Calculated values: band gaps of crystals that contain calcium

This table gives calculated band gaps for 9 crystals that contain calcium. The calculations used rSCAN and were run in GPAW. The calculations start from structures previously relaxed with PBEsol. No calculation is involved in the mean atomic mass, which is obtained from the formula of each crystal.

```
crystal             mean atomic mass (u)  band gap (eV)
SrCaLi2H6 (P4/mmm)                 14.76          2.056
CaO (rock salt)                    28.04          4.211
Ca2ZrTiO6 (P4/mmm)                 31.52          2.900
Ca4CdO5 (Immm)                     35.27          3.227
Ca3BiN (Pm-3m)                     68.64          0.672
CaPd (CsCl type)                   73.25          0.000
CaCd (CsCl type)                   76.24          0.000
Ba2CaBiN (P4/mmm)                 107.55          0.000
CaBi3 (Cu3Au type)                166.75          0.000
```

A mean band gap of 3.446 eV is found for the 3 crystals that contain oxygen, against 0.455 eV for all others in the table. A larger band gap tends to go with a lower mean atomic mass, although the relation is not strict. The tendency does not hold for Ca4CdO5 and SrCaLi2H6: Ca4CdO5 has the larger band gap of the two, 3.227 eV against 2.056 eV, but its mean atomic mass, 35.27 u, is higher than that of SrCaLi2H6, 14.76 u.